# Computed values for crystals that contain selenium: elastic constant C12, elastic constant C33, band gap and elastic constant C11

Here we turn to 6 crystals that contain selenium, whose elastic constant C12, elastic constant C33, band gap and elastic constant C11 were calculated with r2SCAN. All calculations were made in VASP 6.6.1, and the table below sets out the results.

| crystal | C12 (GPa) | C33 (GPa) | band gap (eV) | C11 (GPa) |
|---|---|---|---|---|
| ScCuSe2 (R-3m) | 27.3 | 200.89 | 1.2 | 72.4 |
| CdCuAgSiSe4 (I-4) | 54.8 | 72.25 | 0.7 | 81.3 |
| Cd3Se2S (I-4m2) | 34.3 | 65.90 | 1.1 | 81.5 |
| MgCd5SeS5 (P31m) | 50.5 | 92.28 | 1.8 | 83.0 |
| Mg4CdSe3S2 (I-4m2) | 31.7 | 65.19 | 2.6 | 85.7 |
| NiSe (NiAs type) | 124.0 | 172.18 | 0.0 | 172.0 |

- The band gap spans a range from 0.0 eV for NiSe up to 2.6 eV for Mg4CdSe3S2.
- On the whole, the elastic constant C12 is lower where the band gap is larger. This is a tendency, not a strict law.
- The tendency does not hold for MgCd5SeS5 and ScCuSe2. Here the crystal with the larger band gap, MgCd5SeS5 (1.8 eV against 1.2 eV), has the higher elastic constant C12: 50.5 GPa against 27.3 GPa.
- It is useful to split the table. The 3 crystals that contain sulfur average 1.8 eV in band gap, while the others average 0.6 eV.